Each row of the table is one of 10 crystals of space group C222 that contain molybdenum. The columns hold lattice parameter b and formation energy. These were obtained from calculations with PBEsol in VASP. Not all of these crystals are known to be makeable. Some exist only on paper, and calculations of this kind do not settle the question.

| crystal | b (Å) | formation energy (eV/atom) |
|---|---|---|
| Hf2NbMoO8 | 10.195 | -2.889 |
| HfV2MoO8 | 9.647 | -2.534 |
| Ti2NbMoO8 | 9.496 | -2.671 |
| ZrMo3Si8 | 8.673 | -0.513 |
| Nb3MoO8 | 8.574 | -2.493 |
| Ti2WMoSi8 | 8.528 | -0.575 |
| Ti2Al6Mo | 8.457 | -0.154 |
| Ta2MoSi6 | 8.215 | -0.563 |
| Ti2MoSi6 | 8.088 | -0.655 |
| Al4Ni2Mo3 | 8.052 | -0.024 |

The formation energy is highest for Al4Ni2Mo3 (-0.024 eV/atom) and lowest for Hf2NbMoO8 (-2.889 eV/atom). As a rule, the lattice parameter b is smaller in crystals whose formation energy is higher.

The tendency does not hold for every pair. For ZrMo3Si8, the formation energy is higher than for Ti2MoSi6 (-0.513 eV/atom and -0.655 eV/atom), but the lattice parameter b is larger (8.673 Å and 8.088 Å). The 4 crystals that contain oxygen have a mean formation energy of -2.647 eV/atom. The other crystals have a mean formation energy of -0.414 eV/atom.